**The longitudinal speed of sound, formation energy and elastic constant C13 of some crystals that contain platinum**

We calculated the longitudinal speed of sound, formation energy and elastic constant C13 of 10 crystals that contain platinum with PET-OMat-S. The calculations were run in UPET 0.3.1. The results are in the table.

```
crystal	structure	longitudinal speed of sound (km/s)	formation energy (eV/atom)	C13 (GPa)
AlPt4	I4/m	3.9	-0.471	192.4
Ni3PdPt4	P4mm	4.4	-0.051	179.9
MnCoPt6	P4/mmm	4.1	-0.212	168.1
Fe2Ni2Pt5Si	P4/mmm	4.3	-0.198	164.0
Al5Co4Pt	P4/mmm	6.2	-0.667	148.1
Fe6PtGe	P4/mmm	4.4	-0.083	128.9
Co3Ni3Pt	R3m	5.5	0.038	113.6
CoPtTe2	P-3m1	3.6	-0.138	81.2
Al7Pt	R-3m	4.8	-0.193	73.2
Zn3PtTeSe3	P4/mmm	3.9	-0.278	40.6
```

In the table, the formation energy ranges from -0.667 eV/atom for Al5Co4Pt to 0.038 eV/atom for Co3Ni3Pt. So Co3Ni3Pt has the highest formation energy and Al5Co4Pt the lowest formation energy. We see no clear link between the formation energy and the longitudinal speed of sound here. Taking only the 3 crystals that contain aluminium, the mean formation energy is -0.444 eV/atom. Taking all the others, it is -0.132 eV/atom.